## Mean nearest-neighbour distance, density, bulk modulus and maximum zone-centre phonon frequency without LO shift for a set of crystals of four elements

Data: mean nearest-neighbour distance, density, bulk modulus and maximum zone-centre phonon frequency without LO shift of 11 crystals of four elements, each value calculated in SevenNet 0.13.0 with SevenNet-l3i5.

| crystal | mean nearest-neighbour distance (Å) | density (g/cm³) | bulk modulus (GPa) | max. phonon at Γ, no LO shift (cm⁻¹) |
|---|---|---|---|---|
| ZrSi2PbO8 (Pmmm) | 1.90 | 6.0 | 175.53 | 830 |
| Rb8NbGaO8 (C2/m) | 2.29 | 3.9 | 16.99 | 721 |
| Sc2AlIn3N6 (P2/m) | 2.22 | 6.4 | 180.91 | 622 |
| YMg4NbO8 (I-4) | 1.93 | 3.3 | 80.76 | 798 |
| ZrV3Si2Ge2 (Pm) | 2.48 | 6.1 | 157.61 | 437 |
| Li2Al3AgO6 (C2/m) | 2.00 | 4.3 | 133.93 | 679 |
| Ti2NiPt3Si2 (Pm) | 2.43 | 10.8 | 143.41 | 355 |
| YScTi2O7 (C2) | 1.90 | 3.6 | 125.45 | 830 |
| La2FeSiO6 (P-1) | 1.96 | 6.5 | 152.21 | 735 |
| Bi4AsBrO4 (C2/m) | 2.42 | 8.6 | 38.66 | 434 |
| Ni3PdSi3Ge (Pm) | 2.34 | 6.9 | 155.33 | 366 |

In most cases, a crystal whose maximum zone-centre phonon frequency without LO shift is higher has a smaller mean nearest-neighbour distance. Compare ZrV3Si2Ge2 with Ni3PdSi3Ge: the maximum zone-centre phonon frequency without LO shift is 437 cm⁻¹ and 366 cm⁻¹, so ZrV3Si2Ge2 has the higher maximum zone-centre phonon frequency without LO shift. The mean nearest-neighbour distance of ZrV3Si2Ge2 (2.48 Å) is nevertheless larger than that of Ni3PdSi3Ge (2.34 Å). Of the crystals in the table, 7 contain oxygen. Their mean maximum zone-centre phonon frequency without LO shift is 718 cm⁻¹, against 445 cm⁻¹ for the remaining ones.